# Crystals of two elements: density and shear modulus

Below are the density and shear modulus of 14 crystals of two elements. We calculated them with PET-MAD-S 1.6, using UPET 0.3.1.

```
crystal    structure  density (g/cm³)  shear modulus (GPa)
GaSe       rock salt             6.07                   27
CsBr       rock salt             3.61                    5
Nb3W5          Im-3m            14.88                   81
Al3Ir     Cu3Au type             7.98                   61
NbRu2         I4/mmm            10.82                   47
Zr5As4      P6_3/mcm             7.35                   61
AlP        NiAs type             3.00                   43
NbW3          P4/mmm            16.28                  103
NbGe2         P6_222             8.17                  116
GaRu       CsCl type            10.52                   77
Na2Au3          Immm             9.39                   17
MgS      zinc blende             2.06                   21
RuBi2           Pnnm            11.96                   61
Ga13C2          R-3m             5.29                   37
```

NbW3 has the highest density in the table, at 16.28 g/cm³. MgS has the lowest density, at 2.06 g/cm³. On the whole, a crystal with a higher shear modulus also has a higher density. This is a tendency, not a law. AlP is an exception. Its shear modulus is higher than that of Na2Au3 (43 GPa against 17 GPa). Yet its density is lower: 3.00 g/cm³ against 9.39 g/cm³. The same happens with NbGe2 and RuBi2. Of the two, NbGe2 has the higher shear modulus: 116 GPa as against 61 GPa. But the density of NbGe2 is lower than that of RuBi2, at 8.17 g/cm³ as against 11.96 g/cm³. Take the averages. The 4 crystals that contain niobium come to 12.54 g/cm³ in density, and the rest to 6.72 g/cm³.